## Calculated values of minimum optical phonon frequency, maximum zone-centre phonon frequency without LO shift and lattice parameter a, crystals of space group R3m that contain antimony

The following 9 crystals of space group R3m that contain antimony were calculated with PBEsol+D3 in SIESTA 5.4.2. The table gives their minimum optical phonon frequency, maximum zone-centre phonon frequency without LO shift and lattice parameter a.

| crystal | min. optical phonon at Γ (cm⁻¹) | max. phonon at Γ, no LO shift (cm⁻¹) | a (Å) |
|---|---|---|---|
| BiSbS3 | 56.62 | 279.71 | 3.96 |
| BiSbTe3 | 49.13 | 161.78 | 4.34 |
| In2BiSb | 25.06 | 176.91 | 4.67 |
| BiSbTeSe2 | 59.05 | 186.55 | 4.18 |
| BiSbSe3 | 54.27 | 200.10 | 4.10 |
| InSbTeSe2 | 61.42 | 191.72 | 4.13 |
| Al2BiSb | 38.83 | 322.61 | 4.42 |
| GaSbTeSe2 | 62.75 | 204.50 | 3.99 |
| InAlSb2 | 37.82 | 317.80 | 4.48 |

At 4.67 Å, the lattice parameter a of In2BiSb is the largest in the set. The lattice parameter a of BiSbS3, 3.96 Å, is the smallest. There is an inverse tendency: where the minimum optical phonon frequency is higher, the lattice parameter a is usually smaller.

The tendency does not hold for BiSbTeSe2 and BiSbSe3. Although BiSbTeSe2 has a higher minimum optical phonon frequency (59.05 cm⁻¹ against 54.27 cm⁻¹), its lattice parameter a is larger (4.18 Å against 4.10 Å). The tendency also fails for InSbTeSe2 relative to BiSbS3. The minimum optical phonon frequency of InSbTeSe2 is higher (61.42 cm⁻¹ compared with 56.62 cm⁻¹), whereas its lattice parameter a is larger, with 4.13 Å compared with 3.96 Å. Averaged over the 4 crystals that contain selenium, the lattice parameter a is 4.10 Å. For the rest of the table the mean is 4.37 Å.